## Band gap and volume per atom of crystals of space group I-4: calculated values

Calculations were carried out with VASP at the PBEsol level for 14 crystals of space group I-4. The band gap and volume per atom obtained are listed below.

```
crystal      band gap (eV)  volume per atom (Å³)
Li3TlH8N4            1.674                  10.3
LaHf2TaO8            3.873                  12.1
ScAl2InN4            2.536                  12.5
CaZrHfPbO6           3.328                  13.3
ZrHf2TiS8            0.643                  19.6
CaMgW2S8             0.350                  22.3
CuAg2AsSe4           0.000                  23.7
CdCu2SnSe4           0.000                  24.1
InTlAg2S4            0.000                  24.4
BeAg2PbSe4           0.000                  24.5
GaInNiTe4            0.000                  28.8
CdCuAgSiTe4          0.265                  28.9
La8SnPb5             0.000                  33.1
AlHgBiTe4            0.198                  34.2
```

A tendency is observed for the band gap to be smaller where the volume per atom is larger. Not every pair fits. For CdCuAgSiTe4 the volume per atom is 28.9 Å³ and the band gap is 0.265 eV. For CuAg2AsSe4 they are 23.7 Å³ and 0.000 eV. The band gap of CdCuAgSiTe4 is larger, although its volume per atom is larger. Averaged over the 3 crystals that contain tellurium, the volume per atom is 30.6 Å³. For the remaining crystals, the average is 20.0 Å³.

As a rule, smaller band gaps are calculated with PBEsol than are measured.